Volume per atom, minimum optical phonon frequency and shear modulus for a set of crystals of four elements

The volume per atom, minimum optical phonon frequency and shear modulus listed here for 10 crystals of four elements are calculated values. We obtained them with MACE-MPA-0 in MACE 0.3.16.

```
crystal,structure,volume per atom (Å³),min. optical phonon at Γ (cm⁻¹),shear modulus (GPa)
Lu2ScGaS6,P-6m2,22.8,-95,22.64
NiAu2PdSn4,P-3m1,21.3,50,27.49
NaLiMn4S8,F-43m,18.4,107,14.69
NbAl8CuRh2,Cmmm,17.7,21,51.46
TlSn2SbO6,Amm2,14.5,53,49.56
Sc2Hf3PC4,R3m,13.7,67,116.82
Y2TaNbO8,Immm,13.7,-172,72.06
ErCoAgB2,I-4m2,12.5,66,27.35
HfTaNb2C4,Cmmm,11.6,106,204.48
MnFeCoNi,P2/m,11.2,112,91.64
```

HfTaNb2C4 has the highest shear modulus in the table, at 204.48 GPa. The lowest shear modulus belongs to NaLiMn4S8, at 14.69 GPa. Across the table, a higher shear modulus tends to go with a smaller volume per atom. Compare NbAl8CuRh2 with ErCoAgB2. Although NbAl8CuRh2 has the higher shear modulus (51.46 GPa, against 27.35 GPa), its volume per atom of 17.7 Å³ is larger than the 12.5 Å³ of ErCoAgB2. Imaginary phonon frequencies are written as negative numbers in this table. Their presence means that the structure, in this form, is not stable.